We calculated the distance to the site's neighbours and change in volume per atom of 16 point defects in crystals that contain germanium. The calculations used PBE and were run in the unnamed plane-wave code.

| crystal | crystal structure | defect | mean distance to neighbours (Å) | change in volume (%) |
|---|---|---|---|---|
| TaSi3Ge2C2 | Pm | 12.5% B | 1.9823 | 2.7 |
| Si5GeC4 | Imm2 | Ga-doped, cell of 30 atoms | 2.0255 | 1.2 |
| SiGe2Sn3N8 | Pm | Sb-doped, cell of 42 atoms | 2.0522 | 0.9 |
| SiGe3O8 | P2/m | In-doped, cell of 48 atoms | 2.1039 | 3.7 |
| Sc2ZnGeO6 | R3 | 4.17% F | 2.3151 | 0.6 |
| Si4GeSnC2 | Pm | Bi-doped, cell of 32 atoms | 2.4443 | 2.9 |
| SiGe11 | P3m1 | Ga-doped, cell of 48 atoms | 2.4641 | −0.2 |
| SiGe3 | Cm | 11.1% Ga | 2.4794 | 0.3 |
| NiPtSiGe | Pm | Co-doped, cell of 32 atoms | 2.5761 | −1.5 |
| Si2Ge13Sn | P3m1 | 2.56% In | 2.6179 | 0.9 |
| Co3RuSi3Ge | R3 | Pt-doped, cell of 32 atoms | 2.6609 | 0.3 |
| CrWSi2Ge2 | Amm2 | As-doped, cell of 36 atoms | 2.6890 | 0.8 |
| CdGeAs2 | Amm2 | Sb-doped, cell of 32 atoms | 2.7117 | 1.9 |
| Ti9WGe6 | Amm2 | Al-doped, cell of 32 atoms | 2.7534 | 0.3 |
| WSiGe | Cm | 20% Sb | 2.7613 | 3.7 |
| Ti2Si3Ge | C2 | Hf-doped, cell of 36 atoms | 2.7671 | 1.2 |

The 3 crystals that contain carbon have a mean change in volume per atom of 2.3 %. The others have a mean of 1.0 %. No clear link between the change in volume per atom and the distance to the site's neighbours appears in these results.